## Computed minimum direct gaps, crystals with the rock-salt structure

For 16 crystals with the rock-salt structure, the minimum direct gaps below were calculated with G0W0@PBE in ABINIT 10.8.3. Before these calculations, the crystal structures were relaxed with PBEsol. Unlike the other columns, the mean atomic mass comes from the formula, not from the calculations.

| crystal | minimum direct gap (eV) | mean atomic mass (u) |
|---|---|---|
| LiH | 4.8 | 4 |
| LiF | 13.7 | 13 |
| CaO | 6.4 | 28 |
| ZnO | 3.5 | 41 |
| RbH | 5.3 | 43 |
| SrO | 5.2 | 52 |
| RbF | 9.2 | 52 |
| SrS | 4.5 | 60 |
| RbCl | 7.9 | 60 |
| CsH | 4.2 | 67 |
| CuBr | 2.0 | 72 |
| CsF | 8.5 | 76 |
| RbBr | 6.8 | 83 |
| CsCl | 7.6 | 84 |
| RbI | 6.0 | 106 |
| AgI | 3.6 | 117 |

Sorting by mean atomic mass does not sort the crystals by minimum direct gap in any clear way. Across RbF 9.2 eV, RbCl 7.9 eV, RbBr 6.8 eV, RbI 6.0 eV, where one element moves down its group, the minimum direct gap drops step by step.

The largest minimum direct gap belongs to LiF, at 13.7 eV, and the smallest minimum direct gap to CuBr, at 2.0 eV. The 3 crystals that contain fluorine have a mean minimum direct gap of 10.5 eV, the others one of 5.2 eV.